I ran PBEsol calculations in VASP on 19 crystals of space group P3m1 to get their density, volume per atom and density of states near the Fermi level. The table gives the results.

| crystal | density (g/cm³) | volume per atom (Å³) | DOS within 0.2 eV of the Fermi level (states/eV per atom) |
|---|---|---|---|
| FeCo | 9.0 | 10.58 | 1.4 |
| Fe2NiAg | 9.2 | 12.55 | 0.9 |
| CoCu2Pt3 | 16.0 | 13.32 | 0.7 |
| Ru3SiGe4 | 7.4 | 17.48 | 0.7 |
| Ta2GeSn | 10.5 | 21.96 | 0.5 |
| In2NiAg | 8.8 | 18.60 | 0.5 |
| In2NiSn | 7.9 | 21.52 | 0.5 |
| Al5NiCuPt2 | 7.4 | 16.16 | 0.5 |
| ZnCuTe2 | 6.1 | 25.97 | 0.5 |
| In2CuAu | 10.5 | 19.41 | 0.4 |
| Si2SnPbC2 | 6.5 | 17.25 | 0.3 |
| InAg | 9.1 | 20.36 | 0.3 |
| Li2Ga2HgAs | 6.3 | 18.75 | 0.2 |
| Si3GeSnC3 | 4.7 | 13.91 | 0.2 |
| SrZn2CO | 5.7 | 14.30 | 0.1 |
| InB3P2N2 | 4.4 | 11.11 | 0.1 |
| Al2InBSb4 | 5.0 | 27.64 | 0.1 |
| GaIn2SbAs2 | 5.5 | 28.49 | 0.1 |
| In4Sb3As | 5.7 | 32.99 | 0.0 |

As a rule, a higher density goes with a higher density of states near the Fermi level in this table. In2CuAu does not fit this: its density is higher than that of Ru3SiGe4 (10.5 g/cm³ against 7.4 g/cm³), yet its density of states near the Fermi level is lower (0.4 states/eV per atom against 0.7 states/eV per atom). A further exception appears when I compare InAg with Al5NiCuPt2. InAg has the higher density of the two, 9.1 g/cm³ against 7.4 g/cm³, yet the density of states near the Fermi level of InAg is lower, with 0.3 states/eV per atom against 0.5 states/eV per atom for Al5NiCuPt2. The highest density here belongs to CoCu2Pt3, at 16.0 g/cm³. At the other end is InB3P2N2, with 4.4 g/cm³.